Densities of states near the Fermi level of crystals of the CsCl type

We calculated the densities of states near the Fermi level of 15 crystals of the CsCl type with WC, using FLEUR. The results are shown in the table below. Before these calculations, the crystal structures had been relaxed with r2SCAN. Unlike the other columns, the mean atomic mass needs no calculation of this kind. We can work it out from the formula alone.

```
crystal	mean atomic mass (u)	DOS within 0.2 eV of the Fermi level (states/eV per atom)
FePd	81	1.4
NiO	37	1.4
VCo	55	1.0
ZrCo	75	1.0
CoSi	44	0.9
ScAg	76	0.9
FeCo	57	0.8
GeSe	76	0.6
MnPd	81	0.6
AlCo	43	0.5
AlNi	43	0.4
GaAg	89	0.4
ZnO	41	0.3
AlRh	65	0.3
CdAu	155	0.2
```

Sorting the crystals by mean atomic mass does not bring any order into the density of states near the Fermi level. In this table, the two properties are not clearly related.